# Calculated band gaps for crystals that contain gallium

Entries: 9 crystals that contain gallium. Columns: band gaps, as calculated with SCAN in VASP. Relaxation was done separately, with PBEsol, ahead of these calculations. Only the mean atomic mass is not computed here. It is derived from the formula.

| crystal | structure | band gap (eV) | mean atomic mass (u) |
|---|---|---|---|
| GaInO3 | C2/m | 2.25 | 46.5 |
| Ga2CdTe4 | I-4 | 1.37 | 108.9 |
| Al2Ga2AsP3 | Pm | 1.59 | 45.2 |
| Ga2SbAs | P-4m2 | 0.00 | 84.0 |
| Ga2CdGeN4 | I-4 | 1.21 | 47.6 |
| GaAl3N4 | R-3m | 3.72 | 25.8 |
| Y2GaInSe6 | P-6m2 | 0.00 | 83.6 |
| Cs2GaAgCl6 | Fm-3m | 1.20 | 65.6 |
| AlGaAsP | Pm | 1.49 | 50.7 |

The mean band gap is 2.27 eV among the 3 crystals that contain aluminium and 1.00 eV among the rest. As a rule, though not without exceptions, a crystal with a larger band gap has a lower mean atomic mass. The comparison between Ga2CdTe4 and Y2GaInSe6 breaks the pattern. The band gap is 1.37 eV for Ga2CdTe4 and 0.00 eV for Y2GaInSe6, but the mean atomic mass of Ga2CdTe4, 108.9 u, is higher than the 83.6 u found for Y2GaInSe6. These calculations do not show whether all of these crystals can be made, and some exist only on paper.